Listed are 7 point defects in crystals that contain oxygen with their distance to the site's neighbours and change in volume per atom, all computed at the r2SCAN level in VASP 6.6.1.

| crystal | crystal structure | defect | mean distance to neighbours (Å) | change in volume (%) |
|---|---|---|---|---|
| ZnO | zinc blende | 3.7% N | 1.935 | -0.057 |
| Zn2Ni3O8 | P6_3mc | F-doped, cell of 26 atoms | 1.987 | 0.804 |
| Cu2O | Pn-3m | Ru-doped, cell of 24 atoms | 1.993 | 0.975 |
| LiTaO3 | R3c | 8.33% N | 2.146 | 1.198 |
| LaVO4 | I4_1/amd | 12.5% N | 1.785 | 1.711 |
| Sc2SeO2 | I4/mmm | I-doped, cell of 25 atoms | 3.400 | 2.135 |
| ScPO4 | I4_1/amd | Ge-doped, cell of 36 atoms | 1.732 | 2.418 |

The change in volume per atom shows no clear dependence on the distance to the site's neighbours in these data. The largest distance to the site's neighbours belongs to I-doped Sc2SeO2 (3.400 Å), the smallest distance to the site's neighbours to Ge-doped ScPO4 (1.732 Å).